### Data set: maximum instantaneous d-shell moment and maximum lasting d-shell moment of crystals with the zinc-blende structure

The table below gives calculated maximum instantaneous d-shell moment and maximum lasting d-shell moment for 6 crystals with the zinc-blende structure, obtained with PBEsol+DMFT as implemented in w2dynamics. All structures were relaxed with r2SCAN in an earlier step, and were not relaxed again for these calculations. The calculations assume a paramagnet at 600 K.

| crystal | max. instantaneous moment of a d shell (μB) | max. lasting moment of a d shell (μB) |
|---|---|---|
| CuS | 0.6 | 0.0 |
| PdGe | 0.8 | 0.0 |
| NiN | 1.3 | 0.1 |
| CoN | 1.6 | 0.3 |
| MnN | 2.3 | 1.3 |
| MnSe | 4.8 | 4.8 |

In most cases, the entries with a larger maximum instantaneous d-shell moment are also those with a larger maximum lasting d-shell moment.